### Reading a table of crystals of four elements: bulk modulus, elastic constant C11 and mean nearest-neighbour distance

The bulk modulus, elastic constant C11 and mean nearest-neighbour distance of 8 crystals of four elements appear in the table that follows. They come from calculations with MACE-MPA-0, carried out in MACE 0.3.16.

| crystal | bulk modulus (GPa) | C11 (GPa) | mean nearest-neighbour distance (Å) |
|---|---|---|---|
| Ca4BiSbO (I4mm) | 43.7 | 90 | 2.73 |
| Al3CuP2S2 (P-4m2) | 83.5 | 148 | 2.34 |
| ScFeAu2O4 (P-3m1) | 130.0 | 175 | 2.08 |
| In4SbAsN2 (P3m1) | 57.7 | 72 | 2.37 |
| CuHgTeS (P-4m2) | 46.7 | 65 | 2.48 |
| SrCaHf2O6 (Fm-3m) | 167.3 | 342 | 2.23 |
| Lu2MgHfO6 (R3) | 142.7 | 274 | 2.09 |
| Sc2CuAgS4 (I-4) | 58.9 | 64 | 2.41 |

Looking down the mean nearest-neighbour distance column, the values run from 2.08 Å for ScFeAu2O4 up to 2.73 Å for Ca4BiSbO. The bulk modulus and the mean nearest-neighbour distance broadly move in opposite directions: the crystals with a higher bulk modulus are, for the most part, those with a smaller mean nearest-neighbour distance. This does not hold for every pair. Although the bulk modulus of SrCaHf2O6 (167.3 GPa) is higher than that of ScFeAu2O4 (130.0 GPa), the mean nearest-neighbour distance of SrCaHf2O6 is larger: 2.23 Å against 2.08 Å.